Here are 11 sheets that contain tellurium. For each one we give the effective electron mass, mean nearest-neighbour distance and effective hole mass, calculated with PBE+D3(BJ) in VASP 6.6.1.

| crystal | form | electron mass (mₑ) | mean nearest-neighbour distance (Å) | hole mass (mₑ) |
|---|---|---|---|---|
| Al2TeSe | 3 layers | 0.43 | 2.549 | 2.8 |
| BiTeCl | 3 layers | 0.20 | 2.970 | 1.6 |
| GaTlTeSe | 2 layers | 0.11 | 2.663 | 1.3 |
| Bi3SbTe5Se | single layer | 0.10 | 3.005 | 0.4 |
| ScSbTe3 | single layer | 0.28 | 2.925 | 0.4 |
| BiSb3Te3Se3 | 2 layers | 0.12 | 2.880 | 0.3 |
| In6TeSe4S | single layer | 0.19 | 2.683 | 0.3 |
| CrSiTe3 | 2 layers | 0.61 | 2.522 | 0.3 |
| Bi2Te2Se | 2 layers | 0.08 | 3.022 | 0.3 |
| Hf3TeS5 | 2 layers | 0.40 | 2.558 | 0.3 |
| GaIn5Te2Se4 | single layer | 0.17 | 2.665 | 0.2 |

Compare the mean nearest-neighbour distance with the effective electron mass. On the whole, a larger mean nearest-neighbour distance comes with a smaller effective electron mass. BiTeCl and GaTlTeSe break the pattern. BiTeCl has the larger mean nearest-neighbour distance, at 2.970 Å against 2.663 Å. Its effective electron mass, 0.20 mₑ, is larger than the 0.11 mₑ of GaTlTeSe.